# Crystals that contain nitrogen: density, mean nearest-neighbour distance and band gap

For 15 crystals that contain nitrogen, the density, mean nearest-neighbour distance and band gap given below were calculated at the PBEsol+D3(BJ) level using GPAW. Mean atomic mass is included as a quantity fixed by the formula, independent of the calculations.

```
crystal        structure  density (g/cm³)  mean nearest-neighbour distance (Å)  band gap (eV)  mean atomic mass (u)
AlN             wurtzite             3.29                                 1.89            4.2                    20
Al2GaB3P3N3        P-62m             2.94                                 1.83            0.0                    24
Al4P3N              Amm2             2.60                                 2.13            0.0                    27
Al2GaN3           Cmc2_1             4.26                                 1.90            3.4                    28
GaAlN2               R3m             4.70                                 1.90            2.7                    31
AlGa2N3           Cmc2_1             5.15                                 1.91            2.6                    35
B4As3N             P-43m             5.24                                 1.82            0.2                    35
GaN          zinc blende             5.95                                 1.96            1.7                    42
InAlN2             I-42d             5.64                                 1.96            1.4                    42
Ga2InN3             P3m1             6.42                                 1.98            0.4                    49
ZnSnN2               R3m             6.68                                 2.02            0.0                    53
GaInN2            P4/mmm             8.07                                 2.22            0.0                    53
GaInN2              P3m1             6.62                                 2.00            0.3                    53
GaIn3N4             P3m1             6.86                                 2.07            0.0                    59
BaCaIN              Pmm2             4.20                                 2.55            0.0                    80
```

As a rule, though not without exception, the crystals with a higher mean atomic mass also show a higher density. The tendency does not hold for BaCaIN and GaN. Although BaCaIN has a higher mean atomic mass (80 u, against 42 u for GaN), its density of 4.20 g/cm³ is lower than the 5.95 g/cm³ of GaN.

Although the atoms of BaCaIN are heavier, it is the less dense of the two. This follows entirely from the volume per atom, which is 31.5 Å³ for BaCaIN against 11.7 Å³ for GaN. Of the crystals listed, 5 contain indium. Their mean density is 6.72 g/cm³, while that of the others is 4.50 g/cm³.